This table gathers the formation energy, elastic constant C12, effective electron mass and elastic constant C33 of 6 crystals of space group I-4 that contain tellurium, all computed at the r2SCAN level with the unnamed code.

```
crystal     formation energy (eV/atom)  C12 (GPa)  electron mass (mₑ)  C33 (GPa)
GaAg2BTe4                      −0.0981         41               0.104      65.81
Li2CdSiTe4                     −0.6387         19               0.624      38.16
GaInCdTe4                      −0.4935         22               0.136      41.67
BeTeO4                         −1.4797        −10               0.662      48.36
MgGa2Te4                       −0.5990         18               0.431      45.38
MnGaInTe4                      −0.4941         23               0.677      42.00
```

- Among these crystals, GaAg2BTe4 has the highest elastic constant C12, at 41 GPa, and BeTeO4 the lowest, at −10 GPa.
- As a rule, though not without exceptions, the formation energy rises with the elastic constant C12.
- The tendency does not hold everywhere. For Li2CdSiTe4, the elastic constant C12 is 19 GPa, above the 18 GPa of MgGa2Te4, but the formation energy of Li2CdSiTe4, −0.6387 eV/atom, is lower than that of MgGa2Te4, −0.5990 eV/atom.